# Results for crystals of space group C2/m: density of states near the Fermi level, volume per atom, formation energy and density

Below are calculated values for 7 crystals of space group C2/m. The table gives the density of states near the Fermi level, volume per atom, formation energy and density, computed with LDA in the unnamed code.

| crystal | DOS within 0.2 eV of the Fermi level (states/eV per atom) | volume per atom (Å³) | formation energy (eV/atom) | density (g/cm³) |
|---|---|---|---|---|
| Ir5Ru | 0.83 | 13.705 | -0.02 | 21.449 |
| Ni3Sn2Sb2 | 0.40 | 17.297 | -0.24 | 9.011 |
| AlCu | 0.20 | 13.180 | -0.25 | 5.703 |
| CoGe | 0.53 | 12.479 | -0.33 | 8.753 |
| Ta2Nb4C3 | 0.39 | 13.509 | -0.57 | 10.510 |
| Ti4VCrC4 | 0.57 | 10.625 | -0.60 | 5.352 |
| Zn3CuO4 | 0.17 | 9.426 | -1.30 | 7.128 |

The formation energy is highest for Ir5Ru (-0.02 eV/atom) and lowest for Zn3CuO4 (-1.30 eV/atom). The formation energy and the volume per atom tend to rise together. A higher formation energy usually comes with a larger volume per atom. Ir5Ru and Ni3Sn2Sb2 go against this. Ir5Ru has a higher formation energy (-0.02 eV/atom against -0.24 eV/atom), yet its volume per atom is smaller (13.705 Å³ against 17.297 Å³).